**Calculated effective hole mass and effective electron mass of crystals that contain sulfur**

Below are effective hole mass and effective electron mass of 9 crystals that contain sulfur, calculated with PBE using CP2K. The calculations start from structures already relaxed with r2SCAN.

| crystal | hole mass (mₑ) | electron mass (mₑ) |
|---|---|---|
| Si2GeSnS8 (P3) | 1.078 | 0.3 |
| KSbS2 (C2/c) | 0.974 | 0.5 |
| HfSiS4 (I4_1/amd) | 0.962 | 0.4 |
| Hf2Sn2S5O3 (Cm) | 0.853 | 0.3 |
| ZrHf2SnS8 (I-42m) | 0.621 | 0.6 |
| Mg3Zn2Cd3S8 (Pm) | 0.505 | 0.2 |
| Zn2CdHgS4 (P3m1) | 0.431 | 0.1 |
| Mg2Cd4Se3S3 (P3m1) | 0.399 | 0.1 |
| Zr3HfS8 (Amm2) | 0.389 | 0.2 |

On the whole, effective electron mass follows effective hole mass: where the effective hole mass is larger, the effective electron mass tends to be larger. Si2GeSnS8 and ZrHf2SnS8 go against this: Si2GeSnS8 has the larger effective hole mass of the two (1.078 mₑ against 0.621 mₑ), yet its effective electron mass is smaller, 0.3 mₑ against 0.6 mₑ. For the 3 entries that contain cadmium, the mean effective electron mass comes to 0.1 mₑ, while the rest come to 0.4 mₑ.